Computed longitudinal speed of sound, maximum zone-centre phonon frequency without LO shift and Debye temperature for crystals that contain titanium

Below are 12 crystals that contain titanium with their longitudinal speed of sound, maximum zone-centre phonon frequency without LO shift and Debye temperature. All values were calculated with PET-MAD-S 1.6 using UPET.

```
crystal	longitudinal speed of sound (km/s)	max. phonon at Γ, no LO shift (cm⁻¹)	elastic Debye temperature (K)
Ti3NbN4 (P4/mmm)	8.416	552.93	707.52
Ti2NbN3 (I4/mmm)	8.184	565.98	672.52
Zr5TiN6 (C2/m)	7.523	525.59	637.71
HfTiSiC (Pmc2_1)	6.307	490.85	519.43
Cs2TiAg2Se4 (P4_2/mcm)	2.878	320.74	171.47
Ti3Cu2W (P4/mmm)	4.664	260.28	285.24
TiMoN2 (Imm2)	8.524	593.42	813.81
TiZnCl6 (R-3)	4.462	338.13	310.81
HfTi2VSi8 (C222)	7.287	421.85	622.44
Ti3MoC4 (I4/mmm)	9.016	614.41	803.21
Ti3NbSi4 (Pmmm)	6.565	404.18	457.79
Zr2HfTiN4 (C2/m)	6.831	548.02	583.25
```

Among these, Ti3MoC4 has the highest maximum zone-centre phonon frequency without LO shift (614.41 cm⁻¹) and Ti3Cu2W has the lowest maximum zone-centre phonon frequency without LO shift (260.28 cm⁻¹). On the whole, a higher maximum zone-centre phonon frequency without LO shift goes along with a higher Debye temperature in this table. Ti2NbN3 and Ti3NbN4 go against the trend. With 565.98 cm⁻¹ against 552.93 cm⁻¹, Ti2NbN3 has the higher maximum zone-centre phonon frequency without LO shift, yet its Debye temperature of 672.52 K is lower than the 707.52 K of Ti3NbN4. On average, the maximum zone-centre phonon frequency without LO shift is 557.19 cm⁻¹ for the 5 crystals that contain nitrogen and 407.21 cm⁻¹ for the rest.